Calculated values (PET-OMat-S+D3(BJ), UPET 0.3.1) of the formation energy and density are tabulated for 16 crystals that contain sulfur.

```
crystal         structure  formation energy (eV/atom)  density (g/cm³)
Pt4SeS7              P3m1                       -0.47            8.505
Hg2SeS             P2_1/m                       -0.16            8.356
Bi4Sb4Te3Se3S6         Pm                       -0.28            6.461
MoSeS              P6_3mc                       -0.84            6.192
CdS             rock salt                       -0.64            6.008
GeSn2Se5S              Cm                       -0.32            5.633
In8TeSe6S             R3m                       -0.47            5.417
Ga8TeSe6S              Cm                       -0.53            4.993
Ga4TeSe2S            P3m1                       -0.50            4.958
Ga8Te4SeS3           P3m1                       -0.44            4.954
Zn2SeS              P-4m2                       -0.76            4.775
Zr3Se2S4             C2/m                       -1.56            4.545
ZnS                   R3m                       -0.87            4.156
Sr2Al3InS8             Pm                       -1.46            3.166
Al2SeS             P6_3mc                       -0.77            2.984
Li4SiCS6               C2                       -0.82            2.008
```

The highest density in the table is found for Pt4SeS7 (8.505 g/cm³), the lowest for Li4SiCS6 (2.008 g/cm³). A higher density tends to go with a higher formation energy, though not in every case. Against the tendency, the formation energy of MoSeS is lower than that of Ga8Te4SeS3 (-0.84 eV/atom against -0.44 eV/atom), although MoSeS has the higher density (6.192 g/cm³ against 4.954 g/cm³). Zr3Se2S4 and Li4SiCS6 likewise depart from the tendency. The density of Zr3Se2S4 is higher (4.545 g/cm³ against 2.008 g/cm³), but its formation energy, at -1.56 eV/atom, is lower than the -0.82 eV/atom of Li4SiCS6. The 12 crystals that contain selenium have a mean density of 5.648 g/cm³, the others one of 3.834 g/cm³.